The values in the table were not taken from experiment but calculated with r2SCAN in the unnamed code: they gave the density and mean nearest-neighbour distance of 14 crystals that contain hafnium. The mean atomic mass in the table was not a result of the calculations but followed directly from the formula.

| crystal | mean atomic mass (u) | density (g/cm³) | mean nearest-neighbour distance (Å) |
|---|---|---|---|
| HfGe2N4 (I-42d) | 54 | 7.7 | 1.8818 |
| ZrHfGe2O6 (Pmm2) | 51 | 6.1 | 2.0455 |
| ZrHfAlN3 (I4mm) | 56 | 8.6 | 2.1054 |
| Ba2HfTiO6 (Amm2) | 60 | 7.1 | 2.1278 |
| ZrHf2Pb3O9 (Pmm2) | 81 | 9.3 | 2.1349 |
| HfMoN (P3m1) | 96 | 11.7 | 2.1634 |
| Hf3W3C2N4 (P321) | 97 | 14.6 | 2.2093 |
| HfWCN (P3m1) | 97 | 14.4 | 2.2127 |
| BaSrHfSnO6 (F-43m) | 62 | 7.3 | 2.2273 |
| Hf3CdN4 (Pm-3m) | 88 | 12.2 | 2.2863 |
| ZrHfTiAlN (Pmma) | 72 | 7.4 | 2.3194 |
| Hf3Co2Si3 (Cmcm) | 92 | 10.2 | 2.4332 |
| Hf2InN (P6_3/mmc) | 121 | 12.1 | 2.4542 |
| HfCr2 (P6_3/mmc) | 94 | 10.7 | 2.6177 |

Of all entries, Hf3W3C2N4 had the highest density (14.6 g/cm³) and ZrHfGe2O6 the lowest density (6.1 g/cm³). The table showed a tendency for the mean atomic mass to be higher in crystals whose density was higher.

This did not hold for HfGe2N4 and Ba2HfTiO6. Although the density was higher for HfGe2N4 (7.7 g/cm³) than for Ba2HfTiO6 (7.1 g/cm³), the mean atomic mass of HfGe2N4 (54 u) was lower than that of Ba2HfTiO6 (60 u). For Ba2HfTiO6 the mean atomic mass was higher than for HfGe2N4, but the density was lower. The volume per atom explained this: 13.9 Å³ for Ba2HfTiO6, 11.7 Å³ for HfGe2N4. With density equal to mean atomic mass over volume per atom, the larger volume gave Ba2HfTiO6 the lower value. Likewise, ZrHfAlN3 did not follow the pattern. Its density was 8.6 g/cm³, higher than the 7.3 g/cm³ of BaSrHfSnO6, while its mean atomic mass was 56 u and thus lower than the 62 u found for BaSrHfSnO6. The heavier atoms of BaSrHfSnO6 would have raised its density, yet it was less dense than ZrHfAlN3. This was because each atom of BaSrHfSnO6 occupied more space, 14.0 Å³ against 10.9 Å³. Mean atomic mass divided by volume per atom gives the density, so the volume difference decided it. With a density of 12.2 g/cm³, Hf3CdN4 was close to Hf2InN at 12.1 g/cm³. Their mean atomic masses, however, were clearly apart, at 88 u and 121 u.